Calculated values of work function and density of states near the Fermi level are given below for 7 films with (11-20) faces. All were obtained with WC in Quantum ESPRESSO. The crystal structures had been relaxed beforehand with PBE.

```
crystal        crystal structure    film  work function (eV)  DOS within 0.2 eV of the Fermi level (states/eV per atom)
WSi3C4(11-20)               P3m1   7.8 Å               4.848                                                       0.27
In(11-20)                   R-3m   9.0 Å               3.714                                                       0.47
WN(11-20)                WC type  10.0 Å               4.543                                                       0.48
NbN(11-20)               WC type   8.9 Å               4.150                                                       0.55
PdTe(11-20)            NiAs type  10.5 Å               4.749                                                       0.57
Re(11-20)                    hcp   9.7 Å               4.487                                                       0.71
TiCuSb(11-20)           P6_3/mmc   9.0 Å               4.282                                                       1.09
```

The largest work function in the table is found for WSi3C4(11-20) (4.848 eV), the smallest for In(11-20) (3.714 eV). For the crystals listed, the density of states near the Fermi level shows no clear dependence on the work function.